### Crystals that contain silicon, volume per atom and formation energy

This table holds the calculated volume per atom and formation energy of 9 crystals that contain silicon. The calculations were done in GPAW at the PBEsol level.

```
crystal,structure,volume per atom (Å³),formation energy (eV/atom)
Zr3Ta2Si3,P6_3/mcm,17.5,-0.840
Ti2TaNbSi8,C222,14.1,-0.642
Li2HgSiTeSe3,Cc,25.5,-0.636
WMoSi4,P4/mmm,13.4,-0.520
ZrRu6Si6,P6/mmm,14.2,-0.474
ZrFe6Si3Ge3,P3m1,12.6,-0.459
PtMo6Si,Pm-3,14.8,-0.265
Si5Ge,C2/m,20.5,0.009
Si14GeC,P-42m,18.8,0.080
```

The formation energy does not follow the volume per atom in any clear way in this set. The largest volume per atom in the table belongs to Li2HgSiTeSe3, with 25.5 Å³, and the smallest to ZrFe6Si3Ge3, with 12.6 Å³.